# Tin-doped crystals: gap between filled and empty levels, substitution energy, change in volume per atom and distance to the site's neighbours

Here you find 6 tin-doped crystals with their gap between filled and empty levels, substitution energy, change in volume per atom and distance to the site's neighbours, all calculated with PBEsol using the unnamed plane-wave code.

```
crystal   crystal structure                      defect  gap between filled and empty levels (eV)  substitution energy (eV)  change in volume (%)  mean distance to neighbours (Å)
ZrO2               P4_2/nmc  Sn-doped, cell of 48 atoms                                     4.035                     5.702                 0.298                             2.01
MgGeN2               Pna2_1  Sn-doped, cell of 32 atoms                                     2.442                     1.168                 2.152                             2.04
Y3InN4               I4/mmm  Sn-doped, cell of 32 atoms                                     0.000                     0.404                 0.362                             2.40
AlInB2P4               Amm2  Sn-doped, cell of 32 atoms                                     0.000                     1.969                 1.431                             2.48
AlAgTe2               I-42d  Sn-doped, cell of 32 atoms                                     0.420                     1.922                −0.888                             2.66
As                     R-3m  Sn-doped, cell of 32 atoms                                     0.000                     0.022                 0.562                             2.69
```

I see a tendency for distance to the site's neighbours and gap between filled and empty levels to move in opposite directions, with some exceptions. Among the exceptions I count Sn-doped AlAgTe2 and Sn-doped Y3InN4. Here the crystal with the larger distance to the site's neighbours, Sn-doped AlAgTe2 (2.66 Å against 2.40 Å), has the larger gap between filled and empty levels (0.420 eV against 0.000 eV).